### Volume per atom, band gap and effective electron mass of crystals that contain gallium

Calculations with PBEsol, performed in VASP, provide the volume per atom, band gap and effective electron mass of the 12 crystals that contain gallium tabulated below.

```
crystal           structure  volume per atom (Å³)  band gap (eV)  electron mass (mₑ)
Sc2AlGa4InAs8            Pm                  24.8            0.5                 0.1
Ga2CuAgTe2S2             C2                  23.6            0.3                 0.1
AlGa4As3P2              R3m                  21.7            0.9                 0.1
SrLiGaP2              I-4m2                  19.2            0.7                 0.3
TaGaPt         half-Heusler                  17.9            1.0                 0.2
GaInBi2O6                R3                  13.7            1.6                 0.4
Ga2CdO4                  Cc                  13.3            1.0                 0.2
ScGa4InN6                Cm                  12.4            1.6                 0.2
Y2Sc2GaIn2N7           Imm2                  12.3            1.2                 0.4
ScAlGa2N4             P-4m2                  11.8            2.2                 0.3
AlGa4N5                 I-4                  11.2            2.2                 0.2
ScAl6GaN8                Pm                  11.0            3.6                 0.3
```

The largest volume per atom in the table belongs to Sc2AlGa4InAs8 (24.8 Å³), whereas the smallest volume per atom is found for ScAl6GaN8 (11.0 Å³). As a rule, though not without exceptions, a larger volume per atom is accompanied by a smaller band gap. The trend does not hold for all pairs. The volume per atom of GaInBi2O6 is larger than that of Y2Sc2GaIn2N7 (13.7 Å³ against 12.3 Å³), but its band gap is larger (1.6 eV against 1.2 eV).